Longitudinal speed of sound, Poisson's ratio and density of crystals that contain oxygen

Calculated with PBE in the unnamed plane-wave code: longitudinal speed of sound, Poisson's ratio and density of 19 crystals that contain oxygen. These results say nothing about whether each crystal can be made. A few exist only on paper.

| crystal | longitudinal speed of sound (km/s) | Poisson's ratio | density (g/cm³) |
|---|---|---|---|
| ScAlSi2O7 (C2) | 8.87 | 0.303 | 3.38 |
| ScAlO3 (cubic perovskite) | 9.54 | 0.234 | 4.12 |
| Si2GeSnO8 (C2) | 3.82 | 0.022 | 3.20 |
| BaNb2O6 (P-31m) | 5.18 | 0.332 | 4.86 |
| Ga2MoO6 (P4_2/mnm) | 7.32 | 0.294 | 5.71 |
| NaReO4 (I4_1/a) | 2.64 | 0.331 | 5.04 |
| SrZr2PbO6 (Pmm2) | 5.39 | 0.309 | 6.42 |
| RuPbO3 (cubic perovskite) | 5.11 | 0.333 | 9.32 |
| MgGa2O4 (Imma) | 7.50 | 0.277 | 5.14 |
| NaMnO2 (C2/m) | 6.22 | 0.227 | 4.02 |
| Ti2Pb2SO5 (Amm2) | 3.72 | 0.334 | 6.46 |
| CaLaTi2O6 (Fm-3m) | 7.70 | 0.282 | 5.11 |
| KLaSn2O6 (P4/mmm) | 6.41 | 0.256 | 6.13 |
| Cu2O (Pn-3m) | 4.53 | 0.464 | 5.98 |
| AlGaO3 (R32) | 8.43 | 0.280 | 5.11 |
| ZnO (rock salt) | 6.09 | 0.336 | 6.66 |
| LaSc2GaO6 (R3) | 6.62 | 0.311 | 5.31 |
| Sc2AlInO6 (R3) | 7.66 | 0.307 | 4.78 |
| InAu7O4 (C2/m) | 2.56 | 0.460 | 11.18 |

Mostly, the Poisson's ratio is higher in crystals whose density is higher. The tendency does not always hold. For KLaSn2O6, the density is higher than for BaNb2O6 (6.13 g/cm³ against 4.86 g/cm³), and still its Poisson's ratio is lower (0.256 against 0.332). Also against the tendency: Ga2MoO6 has a higher density than NaReO4 (5.71 g/cm³ and 5.04 g/cm³), while its Poisson's ratio is lower (0.294 and 0.331).